Computed volume per atom, density and band gap for crystals of two elements

Below, 9 crystals of two elements with their volume per atom, density and band gap, each value calculated at the B1WC level in VASP 6.6.1.

| crystal | structure | volume per atom (Å³) | density (g/cm³) | band gap (eV) |
|---|---|---|---|---|
| SiC | P4_2/mnm | 10.7 | 3.12 | 3.0 |
| ScN | zinc blende | 14.2 | 3.45 | 3.6 |
| CdTe | zinc blende | 34.0 | 5.86 | 1.5 |
| InN | zinc blende | 15.2 | 7.03 | 0.6 |
| ZnO | wurtzite | 11.7 | 5.78 | 2.2 |
| SiC | P6_3mc | 10.2 | 3.26 | 3.2 |
| CdTe | wurtzite | 33.9 | 5.87 | 1.6 |
| CdO | wurtzite | 16.1 | 6.64 | 0.9 |
| GaSb | zinc blende | 28.0 | 5.67 | 0.9 |

The largest band gap in the table belongs to ScN (3.6 eV), the smallest to InN (0.6 eV). Sorting by band gap roughly reverses the order by density, with a larger band gap usually meaning a lower density. The tendency breaks for CdTe (wurtzite) and GaSb. Although the band gap of CdTe (wurtzite) (1.6 eV) is larger than that of GaSb (0.9 eV), the density of CdTe (wurtzite) (5.87 g/cm³) is higher than that of GaSb (5.67 g/cm³). Another case of this kind concerns ScN and SiC (P4_2/mnm). Of the two, ScN has the larger band gap, 3.6 eV as opposed to 3.0 eV, whereas its density is higher: 3.45 g/cm³ against 3.12 g/cm³ for SiC (P4_2/mnm).